Table of layer spacing and ionisation energy for sheets that contain bromine

For 7 sheets that contain bromine, layer spacing and ionisation energy as calculated with r2SCAN+D3(BJ) using the unnamed plane-wave code.

\begin{tabular}{lrrr}
\hline
crystal & form & layer spacing (Å) & ionisation energy (eV) \\
\hline
AuBr & 2 layers & 6.3037 & 5.514 \\
Nb2SeS3Br4 & 3 layers & 6.4870 & 5.739 \\
NbBr2O & 2 layers & 6.7590 & 5.948 \\
IrBr3 & 2 layers & 6.0430 & 5.963 \\
CaHBr & 2 layers & 8.0067 & 7.158 \\
BiBrO & 3 layers & 8.2546 & 7.425 \\
CdBr2 & turned 180°, Br over Br & 7.0022 & 7.580 \\
\hline
\end{tabular}

Crystals with a higher ionisation energy mostly have a larger layer spacing. An exception is IrBr3: its ionisation energy is higher than that of Nb2SeS3Br4 (5.963 eV against 5.739 eV), yet its layer spacing is smaller (6.0430 Å against 6.4870 Å). BiBrO tops the table in layer spacing with 8.2546 Å, and IrBr3 comes last with 6.0430 Å.